Using VASP with LDA, we obtained the band gap and mean nearest-neighbour distance of 11 sheets that contain chlorine, listed below.

| crystal | form | band gap (eV) | mean nearest-neighbour distance (Å) |
|---|---|---|---|
| GaCuAsCl | single layer | 0.000 | 2.38 |
| AgBiAsCl | 4 layers | 0.000 | 2.68 |
| InCuAsCl | single layer | 0.000 | 2.47 |
| CoCl2 | single layer | 0.000 | 2.35 |
| Nb3Cl8 | single layer | 0.000 | 2.44 |
| TiClO | single layer | 0.000 | 2.11 |
| CuCl2 | single layer | 0.000 | 2.23 |
| SbTeCl | single layer | 1.563 | 2.86 |
| BiTeCl | single layer | 1.744 | 2.93 |
| Cd4I3Br3Cl2 | single layer | 2.521 | 2.74 |
| CdCl2 | parallel, Cl over Cd | 3.678 | 2.60 |

The mean nearest-neighbour distance ranges from 2.11 Å for TiClO to 2.93 Å for BiTeCl. The mean nearest-neighbour distance and the band gap broadly rise together: where the mean nearest-neighbour distance is larger, the band gap is mostly larger. Compare SbTeCl and CdCl2: the mean nearest-neighbour distance is larger for SbTeCl (2.86 Å against 2.60 Å), while the band gap of SbTeCl is smaller (1.563 eV against 3.678 eV).